## Summary of minimum direct gaps for crystals that contain aluminium

We calculated the minimum direct gaps of 11 crystals that contain aluminium with HSE06, using VASP 6.6.1, and the results are given below. All structures had first been relaxed with PBE. The mean atomic mass was derived from the formula rather than computed.

```
crystal            mean atomic mass (u)  minimum direct gap (eV)
GaAlSb2 (P3m1)                    85.06                     0.72
Al4Sb3As (P3m1)                   68.52                     0.87
Al3Sb2As (P3m1)                   66.56                     1.02
Al2SbAs (P-4m2)                   62.66                     1.37
VAlCd4O8 (P2/m)                   46.83                     1.47
AlSb (wurtzite)                   74.37                     1.60
Sc2AlInN4 (Cmmm)                  35.97                     2.08
Al3InP4 (P-43m)                   39.96                     2.45
AlGa2N3 (P3m1)                    34.74                     3.43
LuAlO3 (R3m)                      49.99                     5.39
LaScAl2O6 (P-3m1)                 33.38                     5.44
```

As a tendency, crystals with a higher mean atomic mass showed a smaller minimum direct gap. This did not hold for LuAlO3 and Sc2AlInN4. LuAlO3 had a higher mean atomic mass (49.99 u, against 35.97 u for Sc2AlInN4), and yet its minimum direct gap was larger: 5.39 eV against 2.08 eV. At the top of the range in minimum direct gap stood LaScAl2O6 with 5.44 eV, and at the bottom GaAlSb2 with 0.72 eV.